For 12 crystals that contain fluorine, we calculated the densities of states near the Fermi level with PBE in GPAW, and the results are collected below. Unlike the other columns, the mean atomic mass comes straight from the formula rather than from the calculations. It should be kept in mind that this sort of calculation does not establish whether the crystals can be made, and some are purely hypothetical.

```
crystal     structure  mean atomic mass (u)  DOS within 0.2 eV of the Fermi level (states/eV per atom)
Na4PNF2          P3m1                  21.9                                                       0.19
Mn2HF           P-4m2                  32.5                                                       0.29
Ti2Ni2P3F3         R3                  36.3                                                       0.68
K2PdF4         I4/mmm                  37.2                                                       0.24
HfMoO4F2         Pmmm                  47.1                                                       0.25
PdF2         P4_2/mnm                  48.1                                                       0.82
TlH2F          P4/mmm                  56.3                                                       0.09
AuHF2          P4/mmm                  59.0                                                       0.20
Cu3Br4F2       I4/mmm                  60.9                                                       0.67
Cs2AgF4        I4/mmm                  64.2                                                       0.48
Ag2F        CdI2 type                  78.2                                                       0.13
BaCuSbF        P4/nmm                  85.4                                                       0.36
```

The table shows no clear relationship between the mean atomic mass and the density of states near the Fermi level.